**Films with (110) faces: electron affinity, ionisation energy and minimum direct gap**

We calculated the electron affinity, ionisation energy and minimum direct gap of 9 films with (110) faces with HISS, using the unnamed plane-wave code. The results are given in the table. The structures used here had been relaxed with HSE06.

```
crystal        crystal structure    film  electron affinity (eV)  ionisation energy (eV)  minimum direct gap (eV)
Ba3ZnN2O(110)             P4/mmm   5.7 Å                    1.16                     2.8                      1.7
Sr2ZnAsP(110)             Cmc2_1  16.3 Å                    1.63                     3.1                      1.5
Ga2GeTe(110)               I-42d  16.8 Å                    3.81                     5.1                      1.5
Pb7Se2S5(110)               C2/m   8.2 Å                    3.42                     5.3                      1.9
Sr2SnO4(110)                Cmce  10.4 Å                    2.07                     6.6                      4.7
Ti3Pb2O8(110)               C2/m   5.3 Å                    2.16                     7.0                      4.9
ZnCN2(110)                 I-42d  12.4 Å                    2.24                     7.4                      5.5
ZrO2(110)                 P2_1/c   7.3 Å                    1.47                     7.7                      6.2
Mg2V2O7(110)                C2/m  15.1 Å                    4.13                     9.2                      5.2
```

In general, a higher ionisation energy goes with a larger minimum direct gap, with some exceptions. The tendency does not hold for Ga2GeTe(110) and Ba3ZnN2O(110). Although the ionisation energy of Ga2GeTe(110) is higher (5.1 eV against 2.8 eV), its minimum direct gap is smaller (1.5 eV against 1.7 eV). For the 5 crystals that contain oxygen, the mean minimum direct gap is 4.5 eV, against 2.6 eV for the rest.